# Crystals of space group P4/mmm that contain silver, calculated elastic constant C12, density, shear modulus and longitudinal speed of sound

For 11 crystals of space group P4/mmm that contain silver, the table lists elastic constant C12, density, shear modulus and longitudinal speed of sound as calculated at the MACE-MPA-0 level in MACE 0.3.16.

```
crystal   C12 (GPa)  density (g/cm³)  shear modulus (GPa)  longitudinal speed of sound (km/s)
In5Ag         31.46              7.5                    5                               2.398
InAgPt2      116.38             14.9                   50                               3.784
CuAgPt2      149.07             15.3                   50                               3.801
Cd2AgCCl      45.70              6.6                   23                               3.855
InNiCuAg      56.36              9.3                   29                               3.927
InNi2Ag       68.06              9.6                   43                               4.303
AgRh3         78.41             11.5                   75                               4.849
Co2AgW       112.61             12.7                   74                               4.922
AgRu3         80.78             11.5                   88                               5.066
TaCo2Ag      115.65             12.4                   81                               5.068
TiCo2Ag       89.75              8.5                   75                               5.643
```

The density ranges from 6.6 g/cm³ for Cd2AgCCl to 15.3 g/cm³ for CuAgPt2. Where the density is higher, the elastic constant C12 tends to be higher too. The tendency does not hold for InNi2Ag and TiCo2Ag. Although InNi2Ag has the higher density, 9.6 g/cm³ compared with 8.5 g/cm³, its elastic constant C12 of 68.06 GPa is lower than the 89.75 GPa of TiCo2Ag.